Calculated mean nearest-neighbour distance and elastic constant C13 of crystals of space group I4/mmm that contain nickel

The mean nearest-neighbour distance and elastic constant C13 of 8 crystals of space group I4/mmm that contain nickel were obtained from PET-OMat-S calculations run in UPET, and the results are tabulated here.

| crystal | mean nearest-neighbour distance (Å) | C13 (GPa) |
|---|---|---|
| Ni2Ir3Si10 | 2.40 | 152.92 |
| Mn2CoNi12Pt | 2.50 | 149.57 |
| Al2FeNi5 | 2.51 | 147.86 |
| Co2NiCu | 2.46 | 142.97 |
| V3Ni2 | 2.53 | 135.83 |
| Fe4Ni | 2.46 | 119.66 |
| Mg2FeNi4RhC2 | 2.07 | 96.79 |
| NiAgSn | 2.65 | 77.46 |

Of the crystals in the table, NiAgSn had the largest mean nearest-neighbour distance, at 2.65 Å, and Mg2FeNi4RhC2 the smallest, at 2.07 Å. No clear relation between the elastic constant C13 and the mean nearest-neighbour distance was seen in this table.